Below are 9 crystals that contain zinc. For each, the bulk modulus, shear modulus and minimum direct gap were calculated with PBE+D3(BJ), using VASP.

```
crystal    structure  bulk modulus (GPa)  shear modulus (GPa)  minimum direct gap (eV)
ZnSe     zinc blende                62.9                 27.3                     1.30
ZnCl2           R-3m                25.6                 12.2                     4.30
Zn2IN           P3m1                47.0                 14.6                     0.22
ZnO         P4_2/mnm               124.3                 31.3                     0.77
ZnSe          P6_222                69.9                 33.8                     0.73
ZnSnBr6           R3                15.1                  8.4                     1.96
MgZnAsI         P3m1                26.9                 10.8                     0.55
ZnSn5O6           Pm                36.3                 22.0                     1.68
Zn2SO4          P2/c                52.1                 22.7                     3.13
```

The shear modulus and the bulk modulus tend to rise together. Where the shear modulus is higher, the bulk modulus is mostly higher too. Compare ZnCl2 and MgZnAsI. The shear modulus of ZnCl2 is higher, at 12.2 GPa against 10.8 GPa. Yet its bulk modulus is lower: 25.6 GPa against 26.9 GPa.